The table below lists the maximum zone-centre phonon frequency without LO shift, estimated Vickers hardness, Poisson's ratio and formation energy of 12 crystals that contain indium, as I calculated them with PET-OMat-S in UPET.

```
crystal	structure	max. phonon at Γ, no LO shift (cm⁻¹)	estimated Vickers hardness (GPa)	Poisson's ratio	formation energy (eV/atom)
AlIn6As2N5	R3m	530.1	4.11	0.3597	0.06
Ga5InP6	Pmm2	370.1	6.67	0.2455	-0.38
In8AsN7	Fmm2	516.5	7.06	0.3050	0.08
AlIn6Sb4P3	R3m	306.6	3.33	0.2865	-0.12
Ga4InAs5	R3m	255.2	5.03	0.2513	-0.29
Al2InSbAs2	Imm2	340.7	4.28	0.2778	-0.28
Ga2InN3	P3m1	666.1	12.58	0.2575	-0.27
In3AsP2	Imm2	308.9	4.44	0.2699	-0.23
InN	wurtzite	536.2	8.40	0.2978	0.03
Ga4In4Sb5As3	Pmm2	218.7	3.63	0.2685	-0.15
Ga3InSb2As2	Amm2	219.3	4.23	0.2539	-0.18
Al2In3As4P	Cm	394.8	4.74	0.2673	-0.33
```

No crystal here has a maximum zone-centre phonon frequency without LO shift above that of Ga2InN3 (666.1 cm⁻¹) or below that of Ga4In4Sb5As3 (218.7 cm⁻¹). The maximum zone-centre phonon frequency without LO shift tends to grow with the estimated Vickers hardness, with some exceptions. One deviation concerns Ga4InAs5 and AlIn6As2N5: with 5.03 GPa against 4.11 GPa, Ga4InAs5 has the higher estimated Vickers hardness, yet its maximum zone-centre phonon frequency without LO shift, 255.2 cm⁻¹, is lower than the 530.1 cm⁻¹ of AlIn6As2N5. The 4 crystals that contain nitrogen have a mean maximum zone-centre phonon frequency without LO shift of 562.2 cm⁻¹, the others one of 301.8 cm⁻¹.